## Calculated mean nearest-neighbour distance and surface energy of films with (11-20) faces

Below are 7 films with (11-20) faces with their mean nearest-neighbour distance and surface energy. All values were calculated with SevenNet-l3i5 using SevenNet.

| crystal | crystal structure | film | mean nearest-neighbour distance (Å) | surface energy (J/m²) |
|---|---|---|---|---|
| Pb2SeS(11-20) | R-3m | 8.6 Å | 2.79 | 0.22 |
| ThAl2(11-20) | P6/mmm | 4.4 Å | 2.81 | 1.26 |
| GaInSb2(11-20) | P3m1 | 9.1 Å | 2.71 | 0.30 |
| FePd(11-20) | R-3m | 4.0 Å | 2.43 | 1.76 |
| CrSb(11-20) | NiAs type | 6.0 Å | 2.66 | 1.14 |
| Sn2TeSe(11-20) | R-3m | 8.6 Å | 2.86 | 0.18 |
| MoN(11-20) | WC type | 7.1 Å | 2.12 | 1.71 |

Surface energy ranges from 0.18 J/m² for Sn2TeSe(11-20) to 1.76 J/m² for FePd(11-20). Crystals with a higher surface energy mostly have a smaller mean nearest-neighbour distance. ThAl2(11-20) and GaInSb2(11-20) do not fit. The surface energy is higher for ThAl2(11-20) (1.26 J/m² against 0.30 J/m²), while the mean nearest-neighbour distance of ThAl2(11-20) is larger (2.81 Å against 2.71 Å).